The table lists 12 crystals that contain zinc with their elastic constant C11, minimum optical phonon frequency and maximum zone-centre phonon frequency without LO shift, calculated with PET-OMAD-S in UPET.

| crystal | C11 (GPa) | min. optical phonon at Γ (cm⁻¹) | max. phonon at Γ, no LO shift (cm⁻¹) |
|---|---|---|---|
| LiZnPt2 (P4/mmm) | 182.5 | 96.37 | 460.65 |
| MgZn4S5 (R3m) | 112.7 | 41.90 | 403.15 |
| ZnHgS2 (P6_3mc) | 91.0 | 26.08 | 327.29 |
| ZnAl7 (P4/mmm) | 123.2 | 112.81 | 303.15 |
| Zn2TeS (P3m1) | 98.0 | 47.61 | 294.56 |
| Zn3HgSe4 (P3m1) | 85.4 | 24.99 | 231.30 |
| SrZnCuGe2 (I-4m2) | 127.3 | 30.55 | 224.10 |
| ZnSe (wurtzite) | 106.1 | 54.42 | 213.04 |
| TaZnSb2 (R3m) | 48.3 | 13.94 | 207.49 |
| CaZn2BiAs (P3m1) | 84.4 | 46.95 | 180.04 |
| ZnCd2HgTe4 (P-4m2) | 65.1 | 22.54 | 177.00 |
| HgZnTe2 (P-4m2) | 71.1 | 29.98 | 172.70 |

- Maximum zone-centre phonon frequency without LO shift: maximum for LiZnPt2 (460.65 cm⁻¹), minimum for HgZnTe2 (172.70 cm⁻¹).
- Crystals with a higher maximum zone-centre phonon frequency without LO shift mostly have a higher elastic constant C11 as well.
- Against the tendency, the elastic constant C11 of ZnHgS2 is lower than that of SrZnCuGe2 (91.0 GPa against 127.3 GPa), although ZnHgS2 has the higher maximum zone-centre phonon frequency without LO shift (327.29 cm⁻¹ against 224.10 cm⁻¹).
- The 3 crystals that contain sulfur have a mean maximum zone-centre phonon frequency without LO shift of 341.67 cm⁻¹, the others one of 241.05 cm⁻¹.